Here are the net spin moment per atom outside the frozen 4f shells, formation energy and volume per atom for 8 crystals of four elements. All values were calculated with PBE, using VASP.

```
crystal       structure  net moment per atom, without frozen 4f (μB)  formation energy (eV/atom)  volume per atom (Å³)
La3PrMnPt         I-4m2                                          0.0                      -0.292                 29.94
Tb6Zr3Cr4C     P6_3/mmc                                          0.4                       0.208                 22.28
TmV4SiGe           Pnnm                                          0.0                      -0.276                 16.32
Tb2HoCo4Si4        Immm                                          0.0                      -0.649                 15.80
LaDy2Co13Si2     P6/mmm                                          0.8                      -0.224                 14.05
Tb2Fe9Ni3As7        P-6                                          0.2                      -0.376                 13.73
Nd3Fe4Ni9B2      P6/mmm                                          0.7                      -0.265                 13.60
Ho3Co2Ru6B6        Fmmm                                          0.0                      -0.492                 12.85
```

The lowest formation energy belongs to Tb2HoCo4Si4, at -0.649 eV/atom. The highest belongs to Tb6Zr3Cr4C, at 0.208 eV/atom. As a rule, a larger net spin moment per atom outside the frozen 4f shells goes with a higher formation energy in this table, with some exceptions. Compare Tb2Fe9Ni3As7 and TmV4SiGe: the net spin moment per atom outside the frozen 4f shells is larger for Tb2Fe9Ni3As7 (0.2 μB, against 0.0 μB), but the formation energy is lower (-0.376 eV/atom, against -0.276 eV/atom). Some of these crystals exist only on paper, and calculations like these don't show which of them can actually be made.